Using UPET 0.3.1, PET-OMat-S calculations were carried out for 6 crystals of space group R3m. The table holds their calculated elastic constant C13, formation energy, transverse speed of sound and longitudinal speed of sound.

```
crystal,C13 (GPa),formation energy (eV/atom),transverse speed of sound (km/s),longitudinal speed of sound (km/s)
Si9Pb,40,0.1566,3.6,6.202
GaIn4P5,31,-0.2490,2.7,4.822
Al6GaSb2As5,30,-0.3371,3.0,5.156
CdPb4Te4S,30,-0.4029,0.8,2.457
ZnCdTe2,23,-0.4514,1.7,3.283
Hf3VWC5,158,-0.6575,3.8,6.439
```

Of all entries, Hf3VWC5 gave the highest elastic constant C13 (158 GPa) and ZnCdTe2 the lowest (23 GPa). Crystals with a higher transverse speed of sound mostly had a higher elastic constant C13 as well. Al6GaSb2As5 and GaIn4P5 went against this tendency. Al6GaSb2As5 had the higher transverse speed of sound (3.0 km/s against 2.7 km/s), yet its elastic constant C13 (30 GPa) was lower than that of GaIn4P5 (31 GPa).

Not all of these crystals are necessarily obtainable in practice, and some are purely hypothetical. Calculations of this kind did not settle that question.